## Calculated density and lattice parameter a for a set of crystals with the zinc-blende structure

For 13 crystals with the zinc-blende structure, the density and lattice parameter a were computed with RPBE+D4 in VASP 6.6.1. The table shows them. For completeness: the mean atomic mass is derived from the formula alone.

```
crystal  density (g/cm³)  a (Å)  mean atomic mass (u)
GaN                 6.20   4.48                  41.9
CdTe                5.75   6.52                 120.0
SiC                 3.28   4.33                  20.0
BP                  3.13   4.46                  20.9
BAs                 5.38   4.73                  42.9
ZnS                 4.19   5.37                  48.7
HgTe                7.77   6.55                 164.1
CuI                 5.99   5.96                  95.2
InAs                5.54   6.11                  94.9
AlN                 3.32   4.35                  20.5
AuW                13.30   5.75                 190.4
MgS                 2.11   5.62                  28.2
GaP                 4.25   5.40                  50.3
```

In most cases, the crystal with the higher mean atomic mass also has the larger lattice parameter a. Compare BAs with MgS: mean atomic mass 42.9 u against 28.2 u, lattice parameter a 4.73 Å against 5.62 Å. The mean atomic mass of BAs is higher, and still its lattice parameter a is smaller.